The volume per atom and formation energy below were calculated for 11 crystals that contain aluminium with SevenNet-0, using SevenNet. The mean atomic mass follows from the formula alone and was not calculated.

```
crystal            volume per atom (Å³)  formation energy (eV/atom)  mean atomic mass (u)
AlGaInSb3 (Imm2)                  32.26                      -0.142                    96
AlGaSbAs (R3m)                    26.99                      -0.264                    73
Al3In3SbAs4P (Cm)                 26.85                      -0.332                    73
ZnAlGaSe4 (I-4)                   25.02                      -0.749                    68
ZnAl2Se4 (I-4)                    24.98                      -0.854                    62
Y3AlIn2N6 (P3m1)                  16.49                      -0.897                    51
AlCuSeS (Cc)                      20.36                      -0.729                    50
Al2GaCo2 (P3m1)                   13.52                      -0.492                    48
Al2In2S5O (C2)                    18.43                      -0.932                    46
Al2GaAsP2 (Cm)                    21.70                      -0.527                    43
Rb2Al2SO3 (R-3m)                  20.44                      -2.241                    38
```

AlGaInSb3 has the largest volume per atom in the table, 32.26 Å³, and Al2GaCo2 the smallest volume per atom, 13.52 Å³. Where the volume per atom is larger, the mean atomic mass is usually higher too.

Al2GaAsP2 and Y3AlIn2N6 are an exception. With 21.70 Å³ against 16.49 Å³, Al2GaAsP2 has the larger volume per atom, yet its mean atomic mass of 43 u is lower than the 51 u of Y3AlIn2N6. A further exception: with 20.44 Å³ against 13.52 Å³, Rb2Al2SO3 has a larger volume per atom than Al2GaCo2, yet a lower mean atomic mass (38 u against 48 u). The volume per atom averages 28.70 Å³ among the 3 crystals that contain antimony and 20.12 Å³ among the rest.

Whether every one of these crystals can actually be made is not settled by such calculations. Some exist only on paper.